Cobalt-doped crystals, calculated substitution energy and distance to the site's neighbours

The table below lists the substitution energy and distance to the site's neighbours of 15 cobalt-doped crystals, as calculated with MACE-MPA-0 in MACE 0.3.16.

| crystal | crystal structure | defect | substitution energy (eV) | mean distance to neighbours (Å) |
|---|---|---|---|---|
| IrMo3 | Pm-3n | Co-doped, cell of 32 atoms | 0.76 | 2.7340 |
| Sc3GaN4 | R-3m | Co-doped, cell of 32 atoms | 1.50 | 2.1290 |
| Ti2Cu | I4/mmm | Co-doped, cell of 27 atoms | -0.39 | 2.7619 |
| MnSe | NiAs type | Co-doped, cell of 36 atoms | 0.85 | 2.6557 |
| Os | hcp | Co-doped, cell of 36 atoms | 0.39 | 2.7028 |
| NbAlRu2 | Heusler | Co-doped, cell of 32 atoms | 0.67 | 2.6558 |
| Ni2Ge | P6_3/mmc | Co-doped, cell of 36 atoms | 0.26 | 2.6281 |
| GaFe3 | P6_3/mmc | Co-doped, cell of 24 atoms | -0.12 | 2.5773 |
| PdSbTe | P2_13 | Co-doped, cell of 24 atoms | 0.62 | 2.5973 |
| PtMo3 | Pm-3n | Co-doped, cell of 32 atoms | 0.81 | 2.7537 |
| FeNiB2 | Amm2 | Co-doped, cell of 24 atoms | -0.36 | 2.1157 |
| Si2GeC | Pmm2 | Co-doped, cell of 32 atoms | -1.33 | 2.3158 |
| SiGe2Sn | Pm | Co-doped, cell of 24 atoms | 0.99 | 2.3137 |
| Sc2Al2InN5 | R3m | Co-doped, cell of 40 atoms | 3.92 | 2.1436 |
| SrCaOsH6 | F-43m | Co-doped, cell of 36 atoms | 0.47 | 1.5588 |

Within this table, the substitution energy gives no clear indication of the distance to the site's neighbours. Co-doped Sc2Al2InN5 is found to have the highest substitution energy in the table (3.92 eV), while Co-doped Si2GeC has the lowest (-1.33 eV).

The defects are neutral, and their energies refer to atoms exchanged with the pure elements.